A comparison of net spin moments per atom across crystals that contain zinc

For 13 crystals that contain zinc, the net spin moments per atom were calculated with r2SCAN using VASP, and the results are gathered in the following table. The geometries were not relaxed anew here, but taken from an earlier relaxation with PBE+U. Unlike the other columns, the mean atomic mass is not calculated but simply follows from the formula of each crystal.

| crystal | structure | net moment per atom (μB) | mean atomic mass (u) |
|---|---|---|---|
| Rb2ZnFe2O4 | C2/c | 0.00 | 46 |
| VZnAgF6 | P-31c | 0.22 | 38 |
| ZnNiGeO4 | Pnma | 0.00 | 37 |
| MgZn4Co3O8 | P3m1 | 0.19 | 37 |
| ZnCr4PdO8 | F-43m | 0.71 | 36 |
| VZnCuO4 | P4_122 | 0.15 | 35 |
| SrMnZnF7 | C2 | 0.40 | 34 |
| V4ZnCoO8 | I-4 | 0.36 | 33 |
| VMnZn2F10 | P2_1/c | 0.43 | 30 |
| Li3VZn4O8 | C2/m | 0.00 | 29 |
| MgZnCr3O8 | P6_3mc | 0.46 | 29 |
| ZnNi2P2O8 | Fddd | 0.00 | 29 |
| Li3ZnNi4O8 | R-3m | 0.31 | 28 |

No clear relation between the net spin moment per atom and the mean atomic mass emerges from these results.